Crystals of four elements and their maximum zone-centre phonon frequency without LO shift, minimum optical phonon frequency, shear modulus and bulk modulus

I ran 10 crystals of four elements through UPET at the PET-OMAD-S level. The table gives their maximum zone-centre phonon frequency without LO shift, minimum optical phonon frequency, shear modulus and bulk modulus.

```
crystal            max. phonon at Γ, no LO shift (cm⁻¹)  min. optical phonon at Γ (cm⁻¹)  shear modulus (GPa)  bulk modulus (GPa)
AlGa3SbAs3 (P3m1)                                   335                             40.5                32.61                59.3
Pb4Te2SeS (C2/m)                                    162                             41.2                25.31                46.7
Mg6Te2SeS3 (P31m)                                   335                             57.8                12.18                44.1
Ga6SbAsP4 (C222)                                    350                             70.5                40.25                71.0
Ti2Ta4WC7 (Cm)                                      711                             81.4               161.75               289.0
Si3GeSnC3 (R3m)                                     810                             87.9                78.65               138.5
ZrTi2WN2 (Amm2)                                     680                            116.8               125.74               222.1
ScAl2InN4 (R3m)                                     711                            117.7               132.69               220.2
Ta2NbCN2 (Pm)                                       738                            137.6               159.44               282.8
Ti3VSi2Ge2 (Pm)                                     454                            141.5                82.03               144.8
```

Ti2Ta4WC7 has the highest shear modulus, at 161.75 GPa. Mg6Te2SeS3 has the lowest, at 12.18 GPa. There is a rough trend. A higher bulk modulus mostly comes with a higher shear modulus. ZrTi2WN2 and ScAl2InN4 go against this. ZrTi2WN2 has the higher bulk modulus of the two (222.1 GPa against 220.2 GPa), but its shear modulus is lower: 125.74 GPa against 132.69 GPa.